**Ionisation energy, surface energy and band gap for a set of films that contain zinc**

Here we give the ionisation energy, surface energy and band gap of 10 films that contain zinc. The values come from PBEsol calculations in VASP.

```
crystal           crystal structure    film  ionisation energy (eV)  surface energy (J/m²)  band gap (eV)
ZnHgS2(11-20)                  P3m1   7.9 Å                   5.920                    0.2            1.5
ZnTe(110)               zinc blende  15.0 Å                   5.130                    0.3            1.6
MgZn2CdS4(11-20)                R3m   7.8 Å                   6.123                    0.4            2.4
KLiZnS2(100)                  I-4m2   7.8 Å                   5.423                    0.5            2.6
ZnS(10-10)                 wurtzite  13.1 Å                   5.956                    0.5            2.2
ZnSe(10-10)                  P6_3mc  10.3 Å                   5.564                    0.5            1.4
ZnAlSbTe(11-20)                 R3m   6.5 Å                   5.062                    0.5            0.5
ZnO(100)                   P4_2/mnm  11.0 Å                   5.721                    0.7            1.0
MgZn2N2(10-11)                P-3m1  10.2 Å                   3.841                    1.1            0.3
ZnSnN2(11-20)                  P3m1   6.8 Å                   5.273                    1.3            0.2
```

The table shows a trend. When the band gap is larger, the surface energy is mostly lower. Among the departures from this tendency is KLiZnS2(100). Its band gap of 2.6 eV exceeds the 1.5 eV of ZnHgS2(11-20), whereas its surface energy (0.5 J/m²) is higher than the 0.2 J/m² found for ZnHgS2(11-20). Split the table in two. The 4 crystals that contain sulfur have a mean band gap of 2.2 eV. The remaining ones average 0.8 eV.